Calculated values of formation energy and volume per atom: crystals that contain aluminium

The following values of formation energy and volume per atom for 14 crystals that contain aluminium are calculated, not measured. The calculations used PBEsol as implemented in VASP.

| crystal | structure | formation energy (eV/atom) | volume per atom (Å³) |
|---|---|---|---|
| AlIn3Sb2P2 | Pmm2 | -0.13 | 28.34 |
| Al3As2P | I-4m2 | -0.47 | 22.07 |
| PrAl2Au2 | P4/nmm | -0.70 | 19.82 |
| TiAl4W | Fdd2 | 0.03 | 18.34 |
| Zr4Al2CO | P-3m1 | -1.11 | 16.41 |
| Al8CoCu2Ru | I4/mmm | -0.23 | 15.76 |
| Al2Ir | I4_1/amd | -0.56 | 15.43 |
| TiAlPtW | P4mm | -0.45 | 15.05 |
| Al5Rh | Amm2 | -0.29 | 15.02 |
| TiAlPd2 | Heusler | -0.77 | 14.74 |
| Al3Cu | P4/mmm | -0.10 | 14.72 |
| AlNiRu | Cmcm | -0.25 | 12.54 |
| AlCoCu2 | P3m1 | -0.02 | 11.82 |
| LaTiAlSnO6 | F-43m | -2.88 | 11.27 |

The highest formation energy here belongs to TiAl4W (0.03 eV/atom), and the lowest to LaTiAlSnO6 (-2.88 eV/atom). The formation energy shows no obvious dependence on the volume per atom across the table.

It should be borne in mind that such calculations do not establish whether all of these crystals can be made. Some are only on paper.